### Crystals of three elements compared by density and volume per atom

For 8 crystals of three elements, the density and volume per atom below were calculated with PET-MAD-S 1.6 in UPET 0.3.1. No calculation enters the mean atomic mass, which follows from the formula.

| crystal | mean atomic mass (u) | density (g/cm³) | volume per atom (Å³) |
|---|---|---|---|
| AlGa2Sb3 (P3m1) | 88.62 | 5.1 | 29.12 |
| Si2Ge3Sn5 (Cm) | 86.76 | 5.1 | 28.25 |
| Y2ScNb (Pmm2) | 78.92 | 5.0 | 25.98 |
| GaAl3As4 (Pm) | 56.29 | 4.1 | 22.93 |
| WMoO6 (Cmmm) | 46.97 | 5.2 | 14.89 |
| NbGaC2 (P-3m1) | 46.66 | 6.0 | 12.89 |
| Mg4TeS3 (Cm) | 40.12 | 2.6 | 25.15 |
| Li4CdP2 (R-3m) | 28.87 | 2.5 | 19.18 |

Where the volume per atom is larger, the mean atomic mass is mostly higher as well. Mg4TeS3 runs against this: its volume per atom is larger than that of WMoO6 (25.15 Å³ against 14.89 Å³), but its mean atomic mass is lower (40.12 u against 46.97 u). The largest volume per atom belongs to AlGa2Sb3, the smallest to NbGaC2.